### Calculated bulk modulus and density of states near the Fermi level for crystals with the fcc structure

All values in this table were calculated with LDA, using SIESTA. It covers the bulk modulus and density of states near the Fermi level of 6 crystals with the fcc structure.

| crystal | bulk modulus (GPa) | DOS within 0.2 eV of the Fermi level (states/eV per atom) |
|---|---|---|
| Pb | 48 | 0.476 |
| Re | 409 | 0.838 |
| Mg | 42 | 0.444 |
| Tc | 348 | 1.068 |
| Ti | 126 | 1.586 |
| In | 51 | 0.446 |

- The bulk modulus ranged from 42 GPa for Mg to 409 GPa for Re.
- In most cases, the crystals with the higher density of states near the Fermi level also showed the higher bulk modulus.
- Against the tendency, Ti shows a higher density of states near the Fermi level than Re (1.586 states/eV per atom vs. 0.838 states/eV per atom), while its bulk modulus is lower (126 GPa vs. 409 GPa).